Computed minimum direct gaps for crystals of space group R-3m

For 14 crystals of space group R-3m, the minimum direct gaps were calculated with WC using GPAW 26.7.0, and the results are given in the table. Prior to these calculations, the structures were relaxed with PBE. Unlike the other quantities, the mean atomic mass was not calculated but derived from the formula.

| crystal | mean atomic mass (u) | minimum direct gap (eV) |
|---|---|---|
| ScAlN2 | 24.99 | 2.50 |
| SiGeO4 | 27.45 | 3.95 |
| MgZnO2 | 30.42 | 2.67 |
| SnSiO4 | 35.13 | 2.58 |
| CsRbH2 | 55.10 | 2.43 |
| LaCuO2 | 58.61 | 2.48 |
| PbSb2O6 | 60.75 | 2.20 |
| KLuS2 | 69.55 | 3.10 |
| KBiTe2 | 125.82 | 1.18 |
| Pb2SeS | 131.36 | 0.31 |
| Pb2TeS | 143.51 | 0.54 |
| Pb2TeSe | 155.24 | 0.51 |
| LuTlTe2 | 158.64 | 1.39 |
| TlBiTe2 | 167.14 | 0.36 |

Crystals with a larger minimum direct gap tend to have a lower mean atomic mass. Counter to the trend, KLuS2 shows a mean atomic mass of 69.55 u, which is higher than the 24.99 u found for ScAlN2, even though KLuS2 has the larger minimum direct gap (3.10 eV against 2.50 eV). Averaged over the 5 crystals that contain tellurium, the minimum direct gap is 0.80 eV. For the other crystals, the average is 2.47 eV. Values of the minimum direct gap range from 0.31 eV for Pb2SeS to 3.95 eV for SiGeO4.